## Density of states near the Fermi level and maximum atomic spin moment of chromium-doped crystals, calculated values

Calculated values of the density of states near the Fermi level and maximum atomic spin moment are reported here for 6 chromium-doped crystals. All calculations used PBE as implemented in the unnamed code.

```
crystal    crystal structure                      defect  DOS within 0.4 eV of the Fermi level (states/eV per atom)  max. spin moment of an atom (μB)
Ti6CN5                  Cmmm  Cr-doped, cell of 24 atoms                                                      0.408                             1.822
WSiC2                 P6_3mc  Cr-doped, cell of 32 atoms                                                      0.425                             1.266
Al3FeCo4               Im-3m  Cr-doped, cell of 32 atoms                                                      0.526                             2.688
ScFeGe                 P-62m  Cr-doped, cell of 27 atoms                                                      0.859                             2.355
V2CoNiSi2              P-4m2  Cr-doped, cell of 24 atoms                                                      0.638                             2.683
MnPt3             Cu3Au type  Cr-doped, cell of 32 atoms                                                      0.883                             3.838
```

In terms of density of states near the Fermi level, Cr-doped MnPt3 (0.883 states/eV per atom) and Cr-doped Ti6CN5 (0.408 states/eV per atom) mark the two ends of the range. A larger maximum atomic spin moment is, for the most part, accompanied by a higher density of states near the Fermi level. Cr-doped Al3FeCo4 and Cr-doped ScFeGe run against this tendency. The maximum atomic spin moment of Cr-doped Al3FeCo4 is larger (2.688 μB against 2.355 μB), yet its density of states near the Fermi level is lower (0.526 states/eV per atom against 0.859 states/eV per atom).